For 10 crystals of space group I4_1/amd that contain oxygen, the following table gives the density, mean nearest-neighbour distance and formation energy as calculated with SevenNet-0 in SevenNet.

\begin{tabular}{lrrr}
\hline
crystal & density (g/cm³) & mean nearest-neighbour distance (Å) & formation energy (eV/atom) \\
\hline
LaPO4 & 4.6 & 1.72 & -3.0694 \\
LuAgO2 & 9.4 & 2.24 & -2.2391 \\
YPO4 & 4.1 & 1.69 & -3.0676 \\
PaYO4 & 8.1 & 2.31 & -3.7444 \\
NbBO4 & 5.0 & 1.58 & -2.5212 \\
SbO2 & 5.4 & 2.15 & -1.2283 \\
SrCu2O2 & 5.4 & 1.97 & -1.4018 \\
ZrHfO4 & 8.3 & 2.21 & -3.4098 \\
Cu2SiO4 & 4.7 & 1.74 & -1.4368 \\
CaZnO2 & 4.7 & 2.11 & -2.1490 \\
\hline
\end{tabular}

The mean nearest-neighbour distance and the density largely go together: a larger mean nearest-neighbour distance usually comes with a higher density. Compared with NbBO4, LaPO4 has a larger mean nearest-neighbour distance, 1.72 Å against 1.58 Å, but a density that is lower, 4.6 g/cm³ against 5.0 g/cm³. The mean nearest-neighbour distance ranges from 1.58 Å for NbBO4 to 2.31 Å for PaYO4.